For 14 crystals that contain aluminium, volume per atom, Poisson's ratio and elastic constant C33 were computed at the EAM level with LAMMPS, as listed below.

| crystal | volume per atom (Å³) | Poisson's ratio | C33 (GPa) |
|---|---|---|---|
| Al3CoNi (R3m) | 13.140 | 0.2896 | 180.80 |
| Al3Co (R-3m) | 14.071 | 0.3095 | 176.51 |
| Al2CoAg (R3m) | 15.329 | 0.3372 | 168.21 |
| AlCu8 (I4/mmm) | 11.968 | 0.3419 | 175.27 |
| AlCoAg (P3m1) | 14.932 | 0.3434 | 213.08 |
| Al2CoCu2 (R3m) | 13.603 | 0.3441 | 165.21 |
| Al2Cu2Ag (R3m) | 15.005 | 0.3606 | 172.50 |
| AlAg8 (I4/mmm) | 16.990 | 0.3644 | 121.53 |
| TiAl2Ag (R3m) | 17.139 | 0.3655 | 118.81 |
| TiAl5 (P-3m1) | 17.232 | 0.3657 | 128.00 |
| Al2Cu3Ag (P3m1) | 14.543 | 0.3730 | 161.87 |
| AlCuPt6 (P4/mmm) | 14.461 | 0.3770 | 302.89 |
| Al2Cu5Pt (R-3m) | 12.896 | 0.3788 | 194.86 |
| Al4NiPt (I422) | 16.078 | 0.4371 | 125.08 |

TiAl5 has the largest volume per atom in the table, 17.232 Å³, and AlCu8 the smallest, 11.968 Å³. Where the volume per atom is larger, the elastic constant C33 is usually lower. The trend breaks for AlCuPt6 and AlCu8. Although the volume per atom of AlCuPt6 is larger, at 14.461 Å³ against 11.968 Å³, its elastic constant C33 of 302.89 GPa is higher than the 175.27 GPa of AlCu8. With volumes per atom of 14.543 Å³ and 14.461 Å³, Al2Cu3Ag and AlCuPt6 are almost equal in volume per atom, while their elastic constants C33 of 161.87 GPa and 302.89 GPa differ clearly.